**Crystals of space group F-43m, calculated elastic constant C44 and lattice parameter a**

The following table contains calculated values of the elastic constant C44 and lattice parameter a for 14 crystals of space group F-43m. The calculations were carried out in VASP 6.6.1 with LDA. Whether each of these crystals can actually be made is not established by such calculations. Some are known only on paper.

| crystal | C44 (GPa) | a (Å) |
|---|---|---|
| Zn4TeO7 | 56.68 | 8.49 |
| Zn4SeO7 | 55.98 | 8.33 |
| CaMgFeH6 | 49.18 | 6.57 |
| MgZrTlIr | 84.32 | 6.56 |
| MgZrInIr | 102.43 | 6.51 |
| InAgAuPd | 72.84 | 6.42 |
| MgZrAlIr | 105.15 | 6.35 |
| Li2PdSb | 62.57 | 6.24 |
| TaMnAlIr | 130.24 | 6.02 |
| Li2AlPd | 57.51 | 5.98 |
| Be5Pd | 140.18 | 5.90 |
| Be5Pt | 170.76 | 5.90 |
| Be5Co | 153.64 | 5.69 |
| FeCoRuSi | 126.87 | 5.66 |

As a rule, the crystals with the larger lattice parameter a are those with the lower elastic constant C44. An exception is found in MgZrInIr and Li2AlPd: MgZrInIr has the larger lattice parameter a of the two (6.51 Å against 5.98 Å), yet its elastic constant C44 is higher than that of Li2AlPd (102.43 GPa against 57.51 GPa). Averaged over the 3 crystals that contain beryllium, the elastic constant C44 is 154.86 GPa, and averaged over the others, 82.16 GPa.